Using PBE in GPAW, we calculated the density of states near the Fermi level and work function of 7 films with (11-20) faces, which the table below summarizes. The crystal structures had been relaxed with PBEsol before these calculations.

| crystal | crystal structure | film | DOS within 0.2 eV of the Fermi level (states/eV per atom) | work function (eV) |
|---|---|---|---|---|
| Fe2TeSe(11-20) | P-6m2 | 3.9 Å | 1.5 | 4.154 |
| CoAg(11-20) | – | 8 Å, Ag at the surface | 1.0 | 4.208 |
| AlAuSn2(11-20) | P-3m1 | 4.5 Å | 0.4 | 4.174 |
| Ag6Au(11-20) | R-3 | 11.4 Å | 0.3 | 4.210 |
| AlCu(11-20) | R-3m | 9.6 Å | 0.4 | 4.303 |
| AlAg(11-20) | WC type | 5.8 Å | 0.3 | 4.019 |
| SnTeSe(11-20) | P3m1 | 8.3 Å | 0.5 | 4.584 |

No systematic trend connects the density of states near the Fermi level with the work function in the table. Of the crystals in the table, SnTeSe(11-20) has the largest work function (4.584 eV) and AlAg(11-20) the smallest work function (4.019 eV).